The following table brings together 17 manganese vacancies in crystals that contain oxygen, with maximum atomic spin moment, outward shift of the neighbours and maximum shift of a host atom for each, as calculated with PBEsol in the program VASP.

```json
[
  {"crystal": "Ti2MnSnO6", "crystal structure": "R3", "defect": "Mn vacancy, cell of 39 atoms", "max. spin moment of an atom (μB)": 4.4, "mean outward shift of neighbours (Å)": 0.187, "max. shift of a host atom (Å)": 0.43},
  {"crystal": "MgMnO2", "crystal structure": "C2/m", "defect": "Mn vacancy, cell of 31 atoms", "max. spin moment of an atom (μB)": 4.4, "mean outward shift of neighbours (Å)": 0.124, "max. shift of a host atom (Å)": 0.27},
  {"crystal": "MnO", "crystal structure": "R-3m", "defect": "Mn vacancy, cell of 27 atoms", "max. spin moment of an atom (μB)": 4.3, "mean outward shift of neighbours (Å)": 0.248, "max. shift of a host atom (Å)": 0.27},
  {"crystal": "ZrMnO3", "crystal structure": "R3c", "defect": "Mn vacancy, cell of 39 atoms", "max. spin moment of an atom (μB)": 4.3, "mean outward shift of neighbours (Å)": 0.184, "max. shift of a host atom (Å)": 0.27},
  {"crystal": "TiMnO3", "crystal structure": "R3c", "defect": "Mn vacancy, cell of 39 atoms", "max. spin moment of an atom (μB)": 4.2, "mean outward shift of neighbours (Å)": 0.142, "max. shift of a host atom (Å)": 0.21},
  {"crystal": "Mn2BiSbO6", "crystal structure": "R3", "defect": "Mn vacancy (site 1 of 2), cell of 29 atoms", "max. spin moment of an atom (μB)": 4.0, "mean outward shift of neighbours (Å)": 0.226, "max. shift of a host atom (Å)": 0.67},
  {"crystal": "Mn2SO", "crystal structure": "R-3m", "defect": "Mn vacancy, cell of 27 atoms", "max. spin moment of an atom (μB)": 3.9, "mean outward shift of neighbours (Å)": 0.105, "max. shift of a host atom (Å)": 0.20},
  {"crystal": "LiMnO2", "crystal structure": "Fddd", "defect": "Mn vacancy, cell of 31 atoms", "max. spin moment of an atom (μB)": 3.5, "mean outward shift of neighbours (Å)": 0.142, "max. shift of a host atom (Å)": 0.43},
  {"crystal": "NaMnO2", "crystal structure": "P-1", "defect": "Mn vacancy, cell of 31 atoms", "max. spin moment of an atom (μB)": 3.4, "mean outward shift of neighbours (Å)": 0.192, "max. shift of a host atom (Å)": 0.56},
  {"crystal": "MnInO3", "crystal structure": "P6_3/mmc", "defect": "Mn vacancy, cell of 29 atoms", "max. spin moment of an atom (μB)": 3.4, "mean outward shift of neighbours (Å)": 0.285, "max. shift of a host atom (Å)": 0.40},
  {"crystal": "Mn2In2O7", "crystal structure": "Fd-3m", "defect": "Mn vacancy, cell of 43 atoms", "max. spin moment of an atom (μB)": 2.8, "mean outward shift of neighbours (Å)": 0.315, "max. shift of a host atom (Å)": 0.53},
  {"crystal": "LiMnRhO4", "crystal structure": "Imma", "defect": "Mn vacancy, cell of 27 atoms", "max. spin moment of an atom (μB)": 2.8, "mean outward shift of neighbours (Å)": 0.243, "max. shift of a host atom (Å)": 0.35},
  {"crystal": "MgMnO3", "crystal structure": "R-3", "defect": "Mn vacancy, cell of 39 atoms", "max. spin moment of an atom (μB)": 2.6, "mean outward shift of neighbours (Å)": 0.190, "max. shift of a host atom (Å)": 0.23},
  {"crystal": "BaMnO3", "crystal structure": "P6_3mc", "defect": "Mn vacancy, cell of 29 atoms", "max. spin moment of an atom (μB)": 2.6, "mean outward shift of neighbours (Å)": 0.192, "max. shift of a host atom (Å)": 0.32},
  {"crystal": "MnNiO3", "crystal structure": "R-3", "defect": "Mn vacancy, cell of 39 atoms", "max. spin moment of an atom (μB)": 2.4, "mean outward shift of neighbours (Å)": 0.139, "max. shift of a host atom (Å)": 0.23},
  {"crystal": "MnCrO4", "crystal structure": "Cmmm", "defect": "Mn vacancy, cell of 23 atoms", "max. spin moment of an atom (μB)": 2.4, "mean outward shift of neighbours (Å)": 0.206, "max. shift of a host atom (Å)": 0.27},
  {"crystal": "MnO2", "crystal structure": "rutile", "defect": "Mn vacancy, cell of 23 atoms", "max. spin moment of an atom (μB)": 2.2, "mean outward shift of neighbours (Å)": 0.124, "max. shift of a host atom (Å)": 0.18}
]
```

Knowing the maximum shift of a host atom of a crystal here says little about its maximum atomic spin moment, as the two do not follow each other in any clear way.